The calculations used r2SCAN as implemented in VASP 6.6.1. They were carried out for 9 crystals with the spinel structure. The table gives the resulting density and lattice parameter a. The mean atomic mass was taken from the formula. The calculations do not affect it.

| crystal | density (g/cm³) | mean atomic mass (u) | a (Å) |
|---|---|---|---|
| NaTi2O4 | 3.76 | 26.1 | 8.643 |
| V2MnO4 | 4.83 | 31.5 | 8.471 |
| CaCo2O4 | 4.91 | 31.7 | 8.435 |
| Co2NiO4 | 6.20 | 34.4 | 8.019 |
| Sc2CdO4 | 4.81 | 38.0 | 9.028 |
| CoNi2S4 | 4.99 | 43.5 | 9.324 |
| LiAu2F4 | 8.02 | 68.1 | 9.243 |
| CuIr2S4 | 7.96 | 82.3 | 9.868 |
| Lu2CdS4 | 5.77 | 84.4 | 11.076 |

The largest lattice parameter a in the table belongs to Lu2CdS4, with 11.076 Å. The smallest belongs to Co2NiO4, with 8.019 Å. The mean atomic mass and the lattice parameter a tend to rise together. This holds for most, though not necessarily all, entries. An exception appears with Co2NiO4 and NaTi2O4. With 34.4 u, Co2NiO4 has the higher mean atomic mass, while NaTi2O4 has 26.1 u. The lattice parameter a of Co2NiO4, 8.019 Å, is smaller than the 8.643 Å of NaTi2O4. The 3 crystals that contain sulfur have a mean lattice parameter a of 10.089 Å. The others have a mean of 8.640 Å.